## Volume per atom and band gap of crystals that contain rubidium

The values of volume per atom and band gap shown here for 17 crystals that contain rubidium were obtained from calculations with AM05, run in SIESTA 5.4.2.

| crystal | volume per atom (Å³) | band gap (eV) |
|---|---|---|
| Cs3Rb2Ca2As3 (Imm2) | 37.9 | 0.288 |
| Rb2S3N2O3 (Pm) | 23.2 | 1.121 |
| Rb2KTa3O9 (P3m1) | 13.0 | 2.071 |
| RbLi4La (P6/mmm) | 35.3 | 0.000 |
| RbKH2 (P4/mmm) | 25.5 | 2.772 |
| Rb2GaInSe4 (I-42m) | 30.1 | 1.951 |
| RbNaF2 (P4/mmm) | 18.7 | 4.928 |
| RbNaSeO4 (P-3m1) | 16.9 | 3.110 |
| Rb2KTaNb2O9 (P3m1) | 13.2 | 2.103 |
| Rb2TeCl6 (Fm-3m) | 32.3 | 2.491 |
| Rb2HgF4 (I4/mmm) | 20.3 | 2.181 |
| RbCdF3 (cubic perovskite) | 17.7 | 3.200 |
| Rb2CdPbCl6 (P4/mmm) | 33.0 | 1.158 |
| Rb2KNb3O9 (P3m1) | 13.3 | 2.206 |
| Rb4MoS4 (P-43m) | 33.8 | 0.237 |
| Rb2PdCl4 (P4/mmm) | 31.7 | 1.701 |
| CsRb4Ca2As3 (I4/mmm) | 36.7 | 0.000 |

In volume per atom, the table spans from Rb2KTa3O9, at 13.0 Å³, up to Cs3Rb2Ca2As3, at 37.9 Å³. There is a general tendency for a larger volume per atom to go with a smaller band gap.

The tendency does not hold for RbKH2 and Rb2KTa3O9. Although the volume per atom of RbKH2 is larger (25.5 Å³ compared with 13.0 Å³), its band gap of 2.772 eV is larger than the 2.071 eV of Rb2KTa3O9. Among the 5 crystals that contain oxygen, the volume per atom averages 15.9 Å³. For the remaining crystals, the average is 29.4 Å³.